Calculated volume per atom and density of crystals that contain titanium

The volume per atom and density of 8 crystals that contain titanium were obtained from PBEsol calculations performed with the unnamed plane-wave code and are collected in the table. The mean atomic mass was determined from the formula of each crystal, not from the calculations.

| crystal | volume per atom (Å³) | density (g/cm³) | mean atomic mass (u) |
|---|---|---|---|
| TiTa4Mo (C2/m) | 17.018 | 14.11 | 145 |
| TiCo3 (Cu3Au type) | 11.146 | 8.37 | 56 |
| ZrTiAg (P4/nmm) | 18.483 | 7.40 | 82 |
| TiGe2 (Fddd) | 15.488 | 6.90 | 64 |
| Ti2Ga6C (Fm-3m) | 14.949 | 6.49 | 58 |
| TiAl (CsCl type) | 15.723 | 3.95 | 37 |
| Ca2Ti3O8 (C2/m) | 12.130 | 3.70 | 27 |
| TiAl2 (Cmcm) | 15.830 | 3.56 | 34 |

A tendency is observed for the density to be higher where the mean atomic mass is higher. A departure from this tendency is seen for TiGe2 and TiCo3. Although the mean atomic mass of TiGe2 (64 u) is higher than that of TiCo3 (56 u), its density is lower, at 6.90 g/cm³ against 8.37 g/cm³.

The volume per atom of TiGe2 is 15.488 Å³, against 11.146 Å³ for TiCo3. Because density is the mean atomic mass divided by the volume per atom, this larger volume makes TiGe2 the less dense crystal, even though its atoms are the heavier. Among the crystals listed, the density is highest for TiTa4Mo, at 14.11 g/cm³, and lowest for TiAl2, at 3.56 g/cm³.